We calculated the Debye temperature, Young's modulus, volume per atom and bulk modulus of 10 crystals that contain selenium. The method was SevenNet-l3i5. The program was SevenNet. The results are collected in the table below.

```
crystal,structure,elastic Debye temperature (K),Young's modulus (GPa),volume per atom (Å³),bulk modulus (GPa)
ThSeO,P4/nmm,279,124.36,19.4,113.5
LaFeSe3,cubic perovskite,209,54.34,22.1,70.4
MnBe3Se4,P-43m,342,83.86,19.7,69.0
La4Se3N2,Pnnm,242,70.52,26.3,60.6
Zn2Be2TeSe3,Pmm2,288,73.98,21.9,59.5
La8SeS7O4,Pm,254,65.52,23.4,55.9
ZnBe2CdTeSe3,Pmm2,253,61.60,23.2,54.2
Mg2TeSe,P4/mmm,299,76.01,23.8,54.2
GeSb2Te2Se2,R-3m,156,34.01,27.9,48.9
GaInSe2,P2/m,213,52.16,24.5,42.8
```

Let us start with the Debye temperature. MnBe3Se4 has the highest Debye temperature in the table, at 342 K. GeSb2Te2Se2 has the lowest, at 156 K. Now compare the Debye temperature with the Young's modulus. Crystals with a higher Debye temperature mostly have a higher Young's modulus as well. This is a tendency, not a strict rule. Not every crystal follows this trend. Compare Mg2TeSe with ThSeO. Mg2TeSe has the higher Debye temperature of the two, 299 K against 279 K. Yet its Young's modulus is lower, 76.01 GPa against 124.36 GPa. Now split the table into two groups. 3 crystals contain beryllium. Their mean Debye temperature is 294 K. The remaining crystals have a mean Debye temperature of 236 K.